Crystals that contain lanthanum and their density, minimum direct gap and volume per atom

For 10 crystals that contain lanthanum, the density, minimum direct gap and volume per atom were calculated with PBEsol. The calculations were run in VASP, and the results are collected in the table below.

| crystal | structure | density (g/cm³) | minimum direct gap (eV) | volume per atom (Å³) |
|---|---|---|---|---|
| La2HfZnO6 | Fm-3m | 7.954 | 2.30 | 12.9 |
| LaGaO3 | I4/mcm | 7.319 | 3.65 | 11.6 |
| La2AlGaO6 | P4/mmm | 7.012 | 3.53 | 11.1 |
| La8Te3SO8 | P4/mmm | 6.549 | 1.98 | 21.0 |
| La2TaAlO7 | Cmmm | 6.450 | 0.67 | 14.0 |
| LaY2AlO6 | P3m1 | 5.686 | 3.29 | 12.8 |
| La2ScAlSe6 | P4/mmm | 5.594 | 0.66 | 24.4 |
| NaLaZn2Cd2P4 | Pm | 5.110 | 0.71 | 20.8 |
| LaYO3 | P-6m2 | 4.531 | 2.08 | 20.2 |
| Cs3LaBr6 | Fm-3m | 3.482 | 4.06 | 48.5 |

Where the volume per atom is larger, the density is mostly lower. The tendency does not hold for La2HfZnO6 and La2AlGaO6: La2HfZnO6 has the larger volume per atom, 12.9 Å³ against 11.1 Å³, but a higher density, 7.954 g/cm³ against 7.012 g/cm³.

Density is the mean atomic mass divided by the volume per atom. In La2HfZnO6, the atoms take up more room than in La2AlGaO6. They are also heavier on average, with 61.8 u against 47.1 u. The gain in mass is larger than the gain in volume, so La2HfZnO6 is the denser of the two. With volumes per atom of 12.9 Å³ and 12.8 Å³, La2HfZnO6 and LaY2AlO6 are close in volume per atom. In density they are far apart, at 7.954 g/cm³ and 5.686 g/cm³.